# Calculated band gap and effective hole mass of crystals that contain gallium

Calculations with SIESTA at the WC level have now been completed for 13 crystals that contain gallium, and the table gives their band gap and effective hole mass. All structures come from an earlier relaxation with r2SCAN. The column of mean atomic masses follows from each formula and needs no calculation.

```
crystal	structure	mean atomic mass (u)	band gap (eV)	hole mass (mₑ)
Ti2GaPt2Sb	I-42d	112.90	0.7	0.9
AlGaInAs3	Imm2	72.72	0.5	0.1
Al2Ga3InAs6	Cm	68.96	0.5	0.1
Ga5As3P2	Imm2	63.53	1.0	0.1
Al2GaIn2P5	R3m	50.82	1.1	0.3
Ga3InN4	Cm	47.50	1.0	0.3
Al2Ga3InP6	Cm	46.98	1.3	0.3
YGa3N4	Cm	44.26	1.3	1.7
AlGa2P3	Cm	43.23	1.4	0.3
Y2AlGa3N6	Cm	41.50	1.7	1.3
Al2Ga2InN5	R3m	37.83	1.1	0.6
Ga3AlN4	Cm	36.52	2.5	0.5
Al3GaB2N6	P3m1	21.36	3.7	0.8
```

Of the crystals listed, 6 contain nitrogen. Their mean band gap is 1.9 eV, while the remaining ones average 0.9 eV. Crystals with a higher mean atomic mass mostly have a smaller band gap, though not in every case. Against this trend, Al2Ga3InP6 has a higher mean atomic mass than Al2Ga2InN5 (46.98 u and 37.83 u), but its band gap of 1.3 eV is larger than the 1.1 eV of Al2Ga2InN5.

Usually, WC gives band gaps that are smaller than those measured.